Computed formation energies for crystals of space group I4/mmm

Calculated with r2SCAN in GPAW, the formation energies of 19 crystals of space group I4/mmm are collected in the table below. Mean atomic masses in the table follow directly from the formulas and are not results of the calculations. Some of these crystals exist only on paper, and calculations like these do not tell whether all of them can be made.

\begin{tabular}{lrr}
\hline
crystal & formation energy (eV/atom) & mean atomic mass (u) \\
\hline
Si2Sn & 0.57 & 58.3 \\
HgPb2H6 & 0.50 & 69.0 \\
CoCu8 & 0.05 & 63.0 \\
Co5Ni4 & -0.02 & 58.8 \\
CuAuSn & -0.07 & 126.4 \\
Pd8Mo & -0.10 & 105.3 \\
In3AsP2 & -0.12 & 80.2 \\
P2SeO2 & -0.13 & 34.6 \\
Rh8Mo & -0.13 & 102.1 \\
Hg4Pd5 & -0.16 & 148.3 \\
HfZn3 & -0.17 & 93.7 \\
ZnCdSn6Te8 & -0.25 & 119.4 \\
LaCd4 & -0.31 & 117.7 \\
Li2PdI6 & -0.65 & 98.0 \\
Cs2AgAuBr6 & -1.20 & 105.0 \\
Cs2InAgCl4F2 & -1.97 & 66.8 \\
Mg2ScPO2 & -2.37 & 26.1 \\
Ba4TiTa2FeO12 & -3.10 & 60.3 \\
Zr2TiO6 & -3.45 & 36.3 \\
\hline
\end{tabular}

Of all entries, Si2Sn shows the highest formation energy and Zr2TiO6 the lowest, with 0.57 eV/atom and -3.45 eV/atom respectively. Between the mean atomic mass and the formation energy, no clear relation can be seen in these results. Of the entries, 4 contain oxygen, and their mean formation energy is -2.26 eV/atom, compared with -0.27 eV/atom for the remaining crystals.